# Calculated density, volume per atom and density of states near the Fermi level of crystals that contain zirconium

The table lists the density, volume per atom and density of states near the Fermi level of 12 crystals that contain zirconium, calculated with LAK in VASP 6.6.1. Unlike the other columns, the mean atomic mass was fixed by the formula alone.

```
crystal            density (g/cm³)  volume per atom (Å³)  DOS within 0.2 eV of the Fermi level (states/eV per atom)  mean atomic mass (u)
ZrHfN2 (P-6m2)                10.2                  12.1                                                      0.257                 74.43
ZrN (rock salt)                7.0                  12.4                                                      0.335                 52.62
Zr2HfCN2 (P3m1)                8.9                  12.5                                                      0.277                 66.83
ZrHf4PC4 (R3m)                10.6                  13.8                                                      0.135                 88.42
NaNdZr2O6 (Fm-3m)              5.2                  14.3                                                      0.833                 44.57
ZrHfB2 (P4/mmm)                8.2                  14.7                                                      0.542                 72.83
ZrNb3Si4 (Pm)                  6.1                  16.4                                                      0.484                 60.29
ZrCu (CsCl type)               7.1                  18.2                                                      1.554                 77.39
ZrS (rock salt)                5.6                  18.4                                                      0.688                 61.64
ZrHfGe2 (P4/mmm)               8.3                  20.7                                                      0.206                103.74
Zr2Ga (I4/mcm)                 6.6                  21.3                                                      0.930                 84.06
Zr3Sn (Pm-3n)                  6.9                  23.5                                                      1.334                 98.10
```

Crystals with a higher density mostly had a lower density of states near the Fermi level. One exception was ZrCu: its density was higher than that of ZrNb3Si4 (7.1 g/cm³ against 6.1 g/cm³), yet its density of states near the Fermi level was higher (1.554 states/eV per atom against 0.484 states/eV per atom). Another pair that did not follow the tendency was Zr3Sn and ZrS. Zr3Sn had the higher density (6.9 g/cm³ versus 5.6 g/cm³), but its density of states near the Fermi level was higher, at 1.334 states/eV per atom against 0.688 states/eV per atom. ZrCu had the highest density of states near the Fermi level, 1.554 states/eV per atom, and ZrHf4PC4 the lowest, 0.135 states/eV per atom.